**Volume per atom and effective hole mass of crystals of space group P2_1**

This table contains calculated values of the volume per atom and effective hole mass for 16 crystals of space group P2_1. The calculations were made with PBEsol in VASP. The mean atomic mass is not a calculated result but follows from the formula.

```
crystal       mean atomic mass (u)  volume per atom (Å³)  hole mass (mₑ)
AlInBN3                       32.4                   9.9            0.94
ZrHf3O8                       62.9                  11.4            3.66
Na2IBrO6                      34.9                  15.3            2.48
Pd2TeSe2S                     88.4                  22.9            0.82
GaAsP2Se6                     68.0                  23.7            0.66
Al2GaInSbAs3                  73.1                  25.5            0.12
CaLiGeHO4                     23.1                  11.3            1.77
WMoO6                         47.0                  14.0            1.65
La2YAlO6                      49.0                  14.6            1.81
CaLiSiHO4                     17.5                  10.7            1.57
Na3PSe2S2                     40.3                  22.3            0.83
Ge2PN3                        36.4                  12.0            0.52
Si2PN3                        21.5                  10.7            0.76
Zn3MoN4                       43.5                  12.3            0.76
SiCO4                         17.3                   9.9            2.55
Zn3WN4                        54.5                  12.4            0.96
```

ZrHf3O8 and CaLiGeHO4 have nearly the same volume per atom (11.4 Å³ and 11.3 Å³), but their mean atomic mass differs clearly (62.9 u and 23.1 u). Where the volume per atom is larger, the mean atomic mass is usually higher too. Na2IBrO6 does not follow this tendency. Compared with ZrHf3O8, it has the larger volume per atom (15.3 Å³ against 11.4 Å³), but the lower mean atomic mass (34.9 u against 62.9 u). Na3PSe2S2 and Zn3WN4 also run counter to the tendency, since for Na3PSe2S2 a larger volume per atom (22.3 Å³ vs. 12.4 Å³ for Zn3WN4) is accompanied by a lower mean atomic mass (40.3 u vs. 54.5 u for Zn3WN4). Crystals that contain selenium, 3 in number, have a mean volume per atom of 23.0 Å³. For the others the mean is 13.1 Å³.